# Overview of the calculated mean nearest-neighbour distance and density of crystals that contain tellurium

The mean nearest-neighbour distance and density reported here for 10 crystals that contain tellurium are calculated values. They were obtained with the unnamed code, using rVV10.

| crystal | mean nearest-neighbour distance (Å) | density (g/cm³) |
|---|---|---|
| Hf2TeS3 (P-3m1) | 2.6294 | 6.335 |
| Ti3Te4 (R-3m) | 2.7509 | 5.848 |
| Te2C (Pa-3) | 1.9301 | 4.254 |
| Te2C (Pbcn) | 1.9304 | 4.392 |
| Te2C (Cmce) | 1.9354 | 4.495 |
| Sn4TeS7 (P3m1) | 2.6591 | 4.577 |
| Ti4Te5S3 (Cm) | 2.5802 | 5.071 |
| Te2H3C4NO (P-1) | 1.3785 | 3.477 |
| Te2C (CdI2 type) | 2.5309 | 6.657 |
| Sn3Te4 (R-3m) | 3.0131 | 6.019 |

In general, a higher density is accompanied by a larger mean nearest-neighbour distance. One deviation from the trend is found when Te2C (CdI2 type) is compared with Ti3Te4: with a higher density (6.657 g/cm³ against 5.848 g/cm³), Te2C (CdI2 type) nevertheless has a mean nearest-neighbour distance that is smaller (2.5309 Å against 2.7509 Å). For Te2C (Cmce) and Sn4TeS7, nearly identical densities (4.495 g/cm³ vs 4.577 g/cm³) are accompanied by distinctly different mean nearest-neighbour distances (1.9354 Å vs 2.6591 Å).